### Computed formation energy, lattice parameter a and density of selected crystals of space group Pmmn

This table holds calculated formation energy, lattice parameter a and density for 9 crystals of space group Pmmn. The calculations were done in the unnamed plane-wave code at the PBE+D3(BJ) level.

```
crystal  formation energy (eV/atom)  a (Å)  density (g/cm³)
WMoSe4                        -0.62  3.279              8.3
LiTa2O5                       -2.59  4.087              7.6
LaTe2                         -1.44  4.494              7.1
NbMoSe4                       -0.76  3.351              6.9
ReMoS4                        -0.72  3.113              6.7
LiNb2O5                       -2.48  4.062              4.6
VBrO                          -1.68  3.410              4.6
LiV2O5                        -2.32  3.590              3.4
V2O5                          -2.25  3.545              3.3
```

Crystals with a higher formation energy mostly have a smaller lattice parameter a. Compare LaTe2 with LiV2O5. The formation energy of LaTe2 is higher (-1.44 eV/atom against -2.32 eV/atom), while its lattice parameter a is larger (4.494 Å against 3.590 Å), contrary to the tendency. The 3 crystals that contain molybdenum have a mean lattice parameter a of 3.248 Å. For the others, the mean is 3.865 Å.